# Calculated longitudinal speed of sound, Debye temperature and volume per atom for crystals that contain hafnium

I calculated the longitudinal speed of sound, Debye temperature and volume per atom for 11 crystals that contain hafnium with SevenNet-l3i5, using SevenNet 0.13.0, and put the results in the table below.

| crystal | longitudinal speed of sound (km/s) | elastic Debye temperature (K) | volume per atom (Å³) |
|---|---|---|---|
| HfNiIrSi2 (Cccm) | 4.9 | 301 | 14.71 |
| Hf5S2N5 (C2/m) | 5.0 | 366 | 14.50 |
| HfSnPb4Sb2O13 (Cm) | 5.1 | 379 | 14.80 |
| HfWO4 (Pc) | 5.5 | 391 | 11.74 |
| Hf2TiN2O (I4/mmm) | 5.6 | 410 | 11.09 |
| Hf3Si3N8 (R3) | 5.8 | 447 | 11.70 |
| Hf3CN2 (Immm) | 5.6 | 460 | 11.97 |
| Hf2TiNbO8 (Cmm2) | 6.6 | 493 | 12.16 |
| Zr2HfSiO8 (Pmmm) | 7.4 | 508 | 11.93 |
| ZrHf2TiN4 (P4mm) | 6.5 | 517 | 11.42 |
| Hf2Ti2VN5 (Imm2) | 6.7 | 528 | 10.37 |

The largest volume per atom here belongs to HfSnPb4Sb2O13, at 14.80 Å³. The smallest volume per atom belongs to Hf2Ti2VN5, at 10.37 Å³. Crystals with a larger volume per atom mostly have a lower Debye temperature, though not in every case. A case that breaks the pattern is Zr2HfSiO8. Its volume per atom is larger than that of Hf2TiN2O (11.93 Å³ vs. 11.09 Å³), and still its Debye temperature is higher, 508 K against 410 K for Hf2TiN2O. Hf2TiNbO8 also goes against the trend when compared with HfWO4. Its volume per atom is larger at 12.16 Å³ against 11.74 Å³, while its Debye temperature is higher at 493 K against 391 K. The 4 crystals that contain titanium have a mean volume per atom of 11.26 Å³. The rest come to 13.05 Å³.